# Computed density of states near the Fermi level, surface energy and work function for films that contain carbon

Below are calculated values for 17 films that contain carbon. The table gives the density of states near the Fermi level, surface energy and work function, computed with PBEsol in the unnamed code.

| crystal | crystal structure | film | DOS within 0.2 eV of the Fermi level (states/eV per atom) | surface energy (J/m²) | work function (eV) |
|---|---|---|---|---|---|
| Zr2CN(110) | P4/mmm | 4.6 Å | 0.35 | 1.8 | 2.54 |
| HfTi2CN2(010) | Imm2 | 4.3 Å | 0.45 | 1.8 | 2.78 |
| HfTa2Nb2C5(010) | Cm | 4.5 Å | 0.33 | 2.0 | 3.32 |
| Zr2InC(10-10) | P6_3/mmc | 11.5 Å | 0.58 | 2.4 | 3.46 |
| ZrC(110) | rock salt | 11.6 Å | 0.36 | 3.5 | 3.52 |
| TiV2C2(11-20) | R-3m | 7.3 Å | 0.67 | 3.6 | 3.67 |
| Ti2CN(11-20) | R-3m | 7.5 Å | 0.34 | 3.5 | 3.68 |
| TiNbCN(11-20) | R3m | 6.1 Å | 0.45 | 3.2 | 3.82 |
| Zr2SiC(010) | Pmc2_1 | 15.1 Å | 0.40 | 2.2 | 3.94 |
| SiGe3SnPb2C(010) | Amm2 | 16.6 Å | 0.30 | 0.8 | 4.33 |
| NbWCN(11-20) | P3m1 | 7.3 Å | 0.57 | 3.6 | 4.39 |
| GeSn2C(10-10) | P6_3mc | 6.8 Å | 0.38 | 0.7 | 4.40 |
| W2C(010) | Pbcn | 6.0 Å | 0.65 | 3.6 | 4.47 |
| Si2GeC(11-20) | R3m | 8.5 Å | 0.20 | 0.6 | 4.54 |
| W2SiC(11-20) | P-6m2 | 10.4 Å | 0.46 | 2.9 | 4.56 |
| TiC(001) | rock salt | 17.2 Å | 0.14 | 1.9 | 4.60 |
| WSiC2(11-20) | R3m | 7.7 Å | 0.41 | 2.2 | 4.69 |

At the top of the range in density of states near the Fermi level is TiV2C2(11-20), with 0.67 states/eV per atom. At the bottom is TiC(001), with 0.14 states/eV per atom. In general, a higher surface energy goes with a higher density of states near the Fermi level. Ti2CN(11-20) and HfTi2CN2(010) break the tendency. With 3.5 J/m², Ti2CN(11-20) has a higher surface energy than HfTi2CN2(010), which has 1.8 J/m². Yet the density of states near the Fermi level of Ti2CN(11-20), 0.34 states/eV per atom, is lower than that of HfTi2CN2(010), 0.45 states/eV per atom. Likewise, HfTa2Nb2C5(010) and GeSn2C(10-10) run against the tendency. For HfTa2Nb2C5(010), the surface energy is 2.0 J/m² and the density of states near the Fermi level is 0.33 states/eV per atom. For GeSn2C(10-10), the values are 0.7 J/m² and 0.38 states/eV per atom. So HfTa2Nb2C5(010) has the higher surface energy but the lower density of states near the Fermi level. The 3 crystals that contain germanium have a mean density of states near the Fermi level of 0.29 states/eV per atom. The others have a mean of 0.44 states/eV per atom.